# Calculated shear modulus, Poisson's ratio and longitudinal speed of sound for crystals that contain cadmium

We used SevenNet 0.13.0 with SevenNet-0+D3(BJ) to calculate the shear modulus, Poisson's ratio and longitudinal speed of sound of 11 crystals that contain cadmium. The table shows what came out.

| crystal | structure | shear modulus (GPa) | Poisson's ratio | longitudinal speed of sound (km/s) |
|---|---|---|---|---|
| MgCdHg2Te4 | Pc | 7.7 | 0.407 | 2.796 |
| MgCdTe2 | R3m | 8.8 | 0.394 | 3.237 |
| Mg2Zn3Cd2Te7 | R3m | 11.8 | 0.376 | 3.379 |
| Zn2Cd2SeS3 | R3m | 17.3 | 0.375 | 4.248 |
| MgCdS2 | R3m | 17.8 | 0.362 | 4.836 |
| ZnBe2Cd3S6 | P1 | 25.4 | 0.337 | 4.925 |
| Sr2CdTeO6 | C2/m | 32.3 | 0.371 | 5.083 |
| In2CdO4 | spinel | 38.7 | 0.369 | 5.246 |
| MgIn4CdO8 | F-43m | 41.9 | 0.356 | 5.455 |
| MgCdSn2O6 | R3 | 54.2 | 0.330 | 5.805 |
| HfCdO3 | R3c | 69.9 | 0.320 | 5.491 |

Looking at the longitudinal speed of sound, the two ends are MgCdSn2O6 (5.805 km/s) and MgCdHg2Te4 (2.796 km/s). Crystals with a higher shear modulus mostly also have a higher longitudinal speed of sound.

HfCdO3 and MgCdSn2O6 depart from this pattern. The shear modulus is higher for HfCdO3 (69.9 GPa) than for MgCdSn2O6 (54.2 GPa), yet the longitudinal speed of sound of HfCdO3, at 5.491 km/s, is lower than the 5.805 km/s found for MgCdSn2O6. We split the table into the 4 crystals that contain tellurium and the others. The mean longitudinal speed of sound is 3.624 km/s for the first group and 5.144 km/s for the second.